Computed formation energy, density of states near the Fermi level, density and volume per atom across crystals of space group P6_3/mmc

We report the formation energy, density of states near the Fermi level, density and volume per atom of 13 crystals of space group P6_3/mmc, calculated at the PBEsol level with Quantum ESPRESSO 7.5.

<table>
<tr><th>crystal</th><th>formation energy (eV/atom)</th><th>DOS within 0.2 eV of the Fermi level (states/eV per atom)</th><th>density (g/cm³)</th><th>volume per atom (Å³)</th></tr>
<tr><td>CoNi3</td><td>0.02</td><td>1.5</td><td>9.37</td><td>10.41</td></tr>
<tr><td>Nb3Sn</td><td>-0.10</td><td>1.2</td><td>8.95</td><td>18.43</td></tr>
<tr><td>Mn3Ir</td><td>-0.20</td><td>1.1</td><td>13.15</td><td>11.27</td></tr>
<tr><td>LaMg2</td><td>0.01</td><td>1.0</td><td>3.91</td><td>26.56</td></tr>
<tr><td>CoRu2</td><td>0.11</td><td>1.0</td><td>11.64</td><td>12.41</td></tr>
<tr><td>VMo2N</td><td>-0.09</td><td>0.8</td><td>8.44</td><td>12.63</td></tr>
<tr><td>IrSiGe</td><td>0.44</td><td>0.8</td><td>11.00</td><td>14.73</td></tr>
<tr><td>V2AlC</td><td>-0.58</td><td>0.5</td><td>5.01</td><td>11.68</td></tr>
<tr><td>Au2Bi</td><td>0.13</td><td>0.4</td><td>15.71</td><td>21.24</td></tr>
<tr><td>Cu3Ge</td><td>-0.03</td><td>0.3</td><td>8.97</td><td>12.19</td></tr>
<tr><td>Cu3Sn</td><td>-0.02</td><td>0.3</td><td>9.28</td><td>13.84</td></tr>
<tr><td>MgB</td><td>0.26</td><td>0.2</td><td>2.22</td><td>13.12</td></tr>
<tr><td>InAu2</td><td>-0.11</td><td>0.2</td><td>15.22</td><td>18.50</td></tr>
</table>

With 15.71 g/cm³, the density of Au2Bi is the highest in the set. At the other end, MgB has 2.22 g/cm³. Across these crystals, formation energy does not follow density in any evident way.